For 8 point defects in crystals that contain sulfur, the table gives the maximum atomic spin moment and distance to the site's neighbours as calculated with rev-vdW-DF2 in VASP 6.6.1.

| crystal | crystal structure | defect | max. spin moment of an atom (μB) | mean distance to neighbours (Å) |
|---|---|---|---|---|
| MnPS3 | C2/m | Ge-doped, cell of 30 atoms | 4.17 | 2.71 |
| Ge4Se3S | Pm | 12.5% Al | 0.15 | 2.51 |
| SnS2 | CdI2 type | N-doped, cell of 27 atoms | 0.51 | 2.20 |
| ZrTiSeS3 | P3m1 | V-doped, cell of 24 atoms | 0.84 | 2.41 |
| VMo3SeS7 | P3m1 | 16.7% Cr | 0.66 | 2.32 |
| SbSI | Pnma | Te-doped, cell of 24 atoms | 0.34 | 3.02 |
| FePS3 | C2/m | 16.7% Cl | 3.06 | 2.09 |
| MoSeS | P-6m2 | Fe-doped, cell of 24 atoms | 1.77 | 2.45 |

The distance to the site's neighbours ranges from 2.09 Å for FePS3 with 16.7% Cl to 3.02 Å for Te-doped SbSI. In this table, the distance to the site's neighbours and the maximum atomic spin moment show no clear relation.